**Formation energy, maximum zone-centre phonon frequency without LO shift and volume per atom in a set of crystals of the CsCl type that contain silver**

The table covers 7 crystals of the CsCl type that contain silver. Its columns give the formation energy, maximum zone-centre phonon frequency without LO shift and volume per atom, computed with r2SCAN in GPAW.

| crystal | formation energy (eV/atom) | max. phonon at Γ, no LO shift (cm⁻¹) | volume per atom (Å³) |
|---|---|---|---|
| ZnAg | -0.0280 | 157 | 15.55 |
| LaAg | -0.2693 | 96 | 27.83 |
| CuAg | 0.1292 | 190 | 14.48 |
| AlAg | 0.0832 | 188 | 16.40 |
| CdAg | -0.0673 | 129 | 18.68 |
| MgAg | -0.2179 | 207 | 18.09 |
| AgW | 1.2757 | 159 | 16.35 |

The volume per atom ranges from 14.48 Å³ for CuAg to 27.83 Å³ for LaAg. Crystals with a larger volume per atom tend to have a lower formation energy. The rule is not strict. Compare AlAg and ZnAg. AlAg has the larger volume per atom, 16.40 Å³ against 15.55 Å³. But its formation energy, 0.0832 eV/atom, is higher than the -0.0280 eV/atom of ZnAg. AlAg and AgW have almost the same volume per atom: 16.40 Å³ and 16.35 Å³. Their formation energy differs clearly, 0.0832 eV/atom against 1.2757 eV/atom.